# Comparing volume per atom and density among crystals that contain niobium

Here we look at 12 crystals that contain niobium. Their volume per atom and density, as listed below, are results of calculations with PBEsol, performed in VASP. The mean atomic mass given in the table is not a result of the calculations. It follows directly from the chemical formula.

\begin{tabular}{lrrr}
\hline
crystal & volume per atom (Å³) & density (g/cm³) & mean atomic mass (u) \\
\hline
Nb2Si3C5 (R3m) & 11.74 & 4.670 & 33 \\
MgNb2O5 (Cmcm) & 12.29 & 4.900 & 36 \\
ScNbCS (R3m) & 13.95 & 5.416 & 45 \\
SrNbO3 (P4/mbm) & 12.90 & 5.881 & 46 \\
BaCaNb2O6 (Imm2) & 13.19 & 5.780 & 46 \\
Nb3MoN4 (Pmm2) & 10.45 & 8.557 & 54 \\
HfNbO4 (I-4m2) & 13.36 & 6.947 & 56 \\
NbBiO4 (P-4m2) & 12.26 & 8.260 & 61 \\
Ti2TaNbCo8 (R3m) & 11.94 & 9.749 & 70 \\
NbRe2WP4 (Pmm2) & 14.32 & 11.202 & 97 \\
HfNbNi2 (P4/mmm) & 14.68 & 10.993 & 97 \\
Nb3Pb (Cu3Au type) & 18.64 & 10.825 & 121 \\
\hline
\end{tabular}

The density ranges from 4.670 g/cm³ for Nb2Si3C5 to 11.202 g/cm³ for NbRe2WP4. The table suggests a connection between density and mean atomic mass. Crystals with a higher density usually show a higher mean atomic mass as well. Not every crystal fits this picture. For NbRe2WP4 the density is 11.202 g/cm³, which is higher than the 10.825 g/cm³ of Nb3Pb, but for Nb3Pb the mean atomic mass is 121 u, and that of NbRe2WP4, 97 u, is lower. Density is mean atomic mass over volume per atom, and both quantities matter. The atoms of Nb3Pb are heavier than those of NbRe2WP4, but they also occupy more space, 18.64 Å³ against 14.32 Å³. This larger volume per atom is what makes Nb3Pb the less dense of the two. If we separate the 5 crystals that contain oxygen from the rest, we find an average density of 6.354 g/cm³ for this group and 8.773 g/cm³ for the remaining crystals.